## Calculated maximum lasting d-shell moment and band gap of crystals that contain oxygen

w2dynamics 1.1.5 on the bands of Quantum ESPRESSO 7.5 calculations with PBEsol+DMFT give the maximum lasting d-shell moment and band gap listed here for 12 crystals that contain oxygen. The structures used here are r2SCAN+D3(BJ) relaxations. DMFT describes the paramagnet at 600 K. Unlike the other columns, mean atomic mass needs no calculation beyond the formula.

| crystal | structure | max. lasting moment of a d shell (μB) | band gap (eV) | mean atomic mass (u) |
|---|---|---|---|---|
| HfTiO6 | Pm | 0.00 | 3.43 | 40 |
| NbO2 | R3m | 0.31 | 0.00 | 42 |
| Nb2SO3 | Pm | 0.14 | 0.00 | 44 |
| NbO2 | Cm | 0.20 | 0.00 | 42 |
| CuSiO3 | Pmma | 0.86 | 3.70 | 28 |
| NiO2 | P6_3mc | 0.00 | 1.06 | 30 |
| V2O5 | P2_1/m | 0.06 | 2.38 | 26 |
| PdO2 | CdI2 type | 0.03 | 1.48 | 46 |
| NbSO | Pm | 0.12 | 0.00 | 47 |
| Nb2S3O | Pm | 0.19 | 0.00 | 50 |
| CuSnO3 | Pmma | 0.92 | 2.09 | 46 |
| CuGeO3 | Pmma | 0.86 | 3.40 | 37 |

Between the maximum lasting d-shell moment and the mean atomic mass of these crystals no clear connection appears. Split by whether they contain copper, the crystals give mean maximum lasting d-shell moment values of 0.88 μB (3 crystals) and 0.12 μB (the rest).